The table lists the band gap, lattice parameter a and density of 12 crystals of space group P4/nmm that contain fluorine. All values were calculated with r2SCAN in the unnamed plane-wave code.

```
crystal,band gap (eV),a (Å),density (g/cm³)
BaAlGeF,0.00,4.234,4.81
MnPbPF,0.00,4.017,7.17
SrMnPF,0.00,4.082,4.37
CaHgBiF,0.00,4.400,8.40
CaZnBiF,0.48,4.223,6.64
BaZnAsF,0.59,4.235,5.75
CaCdBiF,0.64,4.384,6.94
CaMgBiF,1.07,4.391,5.42
SrCuTeF,1.85,4.240,5.98
PbIF,2.43,4.217,7.05
BaIF,4.53,4.671,5.34
LaOF,4.74,3.982,6.04
```

No systematic trend links the lattice parameter a to the band gap in this set. The series CaZnBiF 4.223 Å, CaCdBiF 4.384 Å, CaHgBiF 4.400 Å differs only in one element, taken from successive rows of one group. Along it, the lattice parameter a increases at each step.